Substitution energy and maximum gap near the Fermi level across point defects in crystals that contain zinc

The table below lists substitution energy and maximum gap near the Fermi level for 15 point defects in crystals that contain zinc. All values were calculated with PBEsol in VASP.

| crystal | crystal structure | defect | substitution energy (eV) | max. gap near the Fermi level (eV) |
|---|---|---|---|---|
| MgZnSi2O6 | R3 | Ag-doped, cell of 40 atoms | 4.043 | 3.308 |
| Zn5TeSe2S2 | Imm2 | Sb-doped, cell of 30 atoms | 2.554 | 0.977 |
| ZnCN2 | I-42d | As-doped, cell of 32 atoms | 2.475 | 2.642 |
| ZnCu2SiSe4 | I-4 | Bi-doped, cell of 32 atoms | 1.419 | 0.319 |
| ZnSe | zinc blende | Ga-doped, cell of 32 atoms | 1.355 | 0.973 |
| CdZnS2 | P3m1 | Br-doped, cell of 36 atoms | 1.262 | 1.263 |
| Zn3SeS2 | Imm2 | Al-doped, cell of 30 atoms | 1.116 | 1.687 |
| Zn6TeSeS4 | R3 | Al-doped, cell of 24 atoms | 1.012 | 1.271 |
| Li4Zn4As3P | P-43m | Ag-doped, cell of 24 atoms | 0.763 | 0.689 |
| ZnSe2 | Pa-3 | As-doped, cell of 24 atoms | 0.729 | 0.540 |
| ZnBeSi2As4 | I-4 | Ga-doped, cell of 32 atoms | 0.690 | 0.975 |
| ZnS | R3m | Cd-doped, cell of 30 atoms | 0.517 | 1.981 |
| ZnSiAs2 | I-42d | Al-doped, cell of 32 atoms | −0.020 | 1.082 |
| MgZnCdO3 | P2_1/m | Ga-doped, cell of 24 atoms | −0.113 | 0.842 |
| HfZn2SnO6 | R3 | Al-doped, cell of 40 atoms | −2.111 | 2.412 |

The substitution energy ranges from −2.111 eV for Al-doped HfZn2SnO6 to 4.043 eV for Ag-doped MgZnSi2O6. Knowing the substitution energy of a crystal here tells you little about its maximum gap near the Fermi level. All defects here are neutral, and the energies assume atoms are exchanged with the pure elements.